Computed mean nearest-neighbour distance and basal-plane phonon-limited resistivity at 300 K of crystals that contain zirconium

The following table collects the calculated mean nearest-neighbour distance and basal-plane phonon-limited resistivity at 300 K of 14 crystals that contain zirconium. The calculations were carried out in the unnamed code at the PBEsol level.

```
crystal,mean nearest-neighbour distance (Å),basal-plane phonon-limited resistivity at 300 K (μΩ cm)
ZrTaC2 (P-4m2),2.10,17.1
ZrTiN2 (P4/nmm),2.11,27.5
Zr2Ta2VN5 (P-6m2),2.19,26.0
ZrTi2C3 (P-3m1),2.20,15.6
ZrTiC2 (R-3m),2.22,16.5
Zr4CN2 (I-4m2),2.25,40.2
ZrHfC (R3m),2.26,19.2
Zr2TaC3 (P-3m1),2.27,20.1
Zr2C (CdI2 type),2.28,20.3
ZrHfC2 (I4_1/amd),2.31,15.4
ZrHfC2 (R-3m),2.31,15.4
ZrCuGe2 (P4/nmm),2.59,19.2
ZrS (P4/nmm),2.59,30.2
ZrAs (NiAs type),2.73,45.4
```

With almost equal mean nearest-neighbour distance, at 2.25 Å for Zr4CN2 and 2.27 Å for Zr2TaC3, the two crystals differ distinctly in basal-plane phonon-limited resistivity at 300 K, at 40.2 μΩ cm and 20.1 μΩ cm respectively. Within this table, the mean nearest-neighbour distance and the basal-plane phonon-limited resistivity at 300 K show no clear relation. A mean basal-plane phonon-limited resistivity at 300 K of 31.2 μΩ cm is found for the 3 crystals that contain nitrogen, and one of 21.3 μΩ cm for the rest.